# Results for films that contain indium: electron affinity and ionisation energy

VASP 6.6.1 was used with PBE to calculate the electron affinity and ionisation energy of 9 films that contain indium. The table gives the results.

```
crystal         crystal structure                    film  electron affinity (eV)  ionisation energy (eV)
InAs(110)                       –  9 Å, As at the surface                    4.12                   4.904
InAlSb2(11-20)               P3m1                   6.8 Å                    4.41                   4.943
GaInSe3(11-20)                R3c                  13.6 Å                    5.25                   5.839
GaInAs2(010)                   Cm                   4.2 Å                    3.67                   5.151
Ga2In3P5(100)               I-4m2                   8.2 Å                    3.91                   5.189
AlInAsP(11-20)               P3m1                   4.1 Å                    3.61                   5.644
AlInSe3(10-10)                R32                   5.9 Å                    4.41                   5.603
AlIn2As3(100)               I-4m2                   4.3 Å                    3.62                   5.173
MgIn2N2(11-20)               R-3m                   8.3 Å                    4.15                   4.187
```

- For GaInSe3(11-20), the ionisation energy is 5.839 eV. No other crystal here reaches that. At the other end stands MgIn2N2(11-20), with 4.187 eV.
- Sorting by the ionisation energy does not sort the electron affinity in any clear way.
- The ionisation energy is almost equal for AlInAsP(11-20) (5.644 eV) and AlInSe3(10-10) (5.603 eV). The electron affinity is not: 3.61 eV for AlInAsP(11-20), 4.41 eV for AlInSe3(10-10).